Calculations with LDA in FLEUR MaX-R8.1 give the degree of spin polarisation near the Fermi level and maximum atomic spin moment of the 7 crystals that contain copper shown in the table. These calculations start from structures relaxed with PBEsol.

```
crystal   structure  degree of spin polarisation (%)  max. spin moment of an atom (μB)
LaNdCuO4       I4mm                            95.02                              2.74
Co5CuPt2       P3m1                            58.33                              1.81
Co5NiCu2     P4/mmm                            66.52                              1.57
Co2Cu     CdI2 type                            61.12                              1.55
CoNiCu4        R-3m                            57.64                              1.24
In2CoCu      P4/mmm                            20.04                              0.54
Al2CoCu        P4mm                             9.03                              0.52
```

A higher degree of spin polarisation near the Fermi level mostly goes with a larger maximum atomic spin moment in this table. Compare Co5NiCu2 and Co5CuPt2: the degree of spin polarisation near the Fermi level is 66.52 % for Co5NiCu2 and 58.33 % for Co5CuPt2, so Co5NiCu2 has the higher degree of spin polarisation near the Fermi level. Its maximum atomic spin moment, however, is smaller: 1.57 μB against 1.81 μB. Reading down the degree of spin polarisation near the Fermi level column, the highest value is that of LaNdCuO4, 95.02 %, and the lowest value is that of Al2CoCu, 9.03 %.